# Computed band gap and ionisation energy for films with (11-20) faces

Using SIESTA, I obtained the band gap and ionisation energy of 8 films with (11-20) faces at the PBE+D3 level. These calculated values are listed in the table. The crystal structures were relaxed beforehand with PBE.

```
crystal             crystal structure   film  band gap (eV)  ionisation energy (eV)
AlN(11-20)                   wurtzite  7.8 Å          2.780                     5.6
Al2AsP(11-20)                    P3m1  7.9 Å          1.855                     5.6
MgZnO2(11-20)                    P3m1  8.2 Å          2.173                     5.5
ZnHgTeS(11-20)                    R3m  8.6 Å          1.369                     5.4
AlCuNCl(11-20)                   P3m1  6.5 Å          1.552                     5.2
InBSbP(11-20)                    P3m1  3.9 Å          0.951                     5.0
Al2In3SbAs4(11-20)                R3m  6.5 Å          0.431                     4.9
NaGeN(11-20)                   P6_3mc  7.8 Å          0.823                     2.8
```

The ionisation energy and the band gap broadly go together in this table. A higher ionisation energy usually comes with a larger band gap. The trend breaks down for Al2AsP(11-20) relative to MgZnO2(11-20). Its ionisation energy is higher, at 5.6 eV against 5.5 eV, but its band gap is smaller, at 1.855 eV against 2.173 eV.